Below are the substitution energy and change in volume per atom of 11 sulfur-doped crystals. Each value was computed with MACE-MPA-0 in MACE.

| crystal | crystal structure | defect | substitution energy (eV) | change in volume (%) |
|---|---|---|---|---|
| Sc8P3I3 | C2/m | S-doped, cell of 28 atoms | -2.95 | -4.3 |
| OsSe2 | Pa-3 | S-doped, cell of 24 atoms | -0.14 | -0.9 |
| CuCl | zinc blende | S-doped, cell of 32 atoms | 0.16 | -0.6 |
| Nb6As5P | C2 | S-doped, cell of 36 atoms | -0.12 | -0.6 |
| LaFe4P12 | Im-3 | S-doped, cell of 34 atoms | 0.23 | 0.0 |
| Ta2O5 | Cmmm | S-doped, cell of 42 atoms | 4.31 | 1.4 |
| AlRuO4 | P2_1/c | S-doped, cell of 36 atoms | 3.07 | 2.3 |
| ScInN2 | P4/mmm | S-doped, cell of 32 atoms | 0.57 | 3.1 |
| Sc2GaIn2N5 | R3m | S-doped, cell of 40 atoms | 1.43 | 3.2 |
| CdSiN2 | R3m | S-doped, cell of 28 atoms | 0.61 | 3.3 |
| Ti4C3N | R-3m | S-doped, cell of 32 atoms | 1.82 | 3.3 |

As a rule, a larger change in volume per atom goes with a higher substitution energy, though not in every case. The tendency does not hold for S-doped CdSiN2 and S-doped Ta2O5. The change in volume per atom of S-doped CdSiN2, 3.3 %, is larger than that of S-doped Ta2O5, 1.4 %, but its substitution energy, 0.61 eV, is lower than the 4.31 eV of S-doped Ta2O5. Another exception is S-doped Sc2GaIn2N5. Its change in volume per atom of 3.2 % is larger than the 2.3 % of S-doped AlRuO4, yet its substitution energy, 1.43 eV, is lower than that of S-doped AlRuO4 (3.07 eV). The mean change in volume per atom is 3.2 % for the 4 crystals that contain nitrogen and -0.4 % for all others.

The defects carry no charge, and the atoms added or removed are exchanged with the pure elements.